## Density and bulk modulus of crystals that contain barium

Below are calculated density and bulk modulus for 8 crystals that contain barium. Method: MACE-MPA-0, program: MACE.

```
crystal        structure  density (g/cm³)  bulk modulus (GPa)
BaMg4             I4/mmm             2.43               22.95
Ba2ZrTiS6          Fm-3m             4.19               63.15
KBaNaSnO4            P-1             4.55               43.28
BaF2            fluorite             4.65               55.84
Ba4SiGe3O12           P1             4.67               48.66
Ba4Zr2HfTiO12     I4/mmm             6.49              155.50
Ba3ZrRu2O9         P-3m1             6.71              156.26
Ba2GaSbO6         P4/mmm             6.73              121.81
```

The highest bulk modulus belongs to Ba3ZrRu2O9 (156.26 GPa), the lowest to BaMg4 (22.95 GPa). On the whole, bulk modulus goes up with density: where the density is higher, the bulk modulus tends to be higher too.

This does not hold for Ba4SiGe3O12 and Ba2ZrTiS6, though: the density of Ba4SiGe3O12 is higher (4.67 g/cm³ compared with 4.19 g/cm³), yet its bulk modulus is lower than that of Ba2ZrTiS6 (48.66 GPa compared with 63.15 GPa). Averaged over the 3 crystals that contain zirconium, the bulk modulus is 124.97 GPa. For the rest it is 58.51 GPa.

Keep in mind that some of these crystals exist only on paper. Calculations of this kind don't show which ones can be made.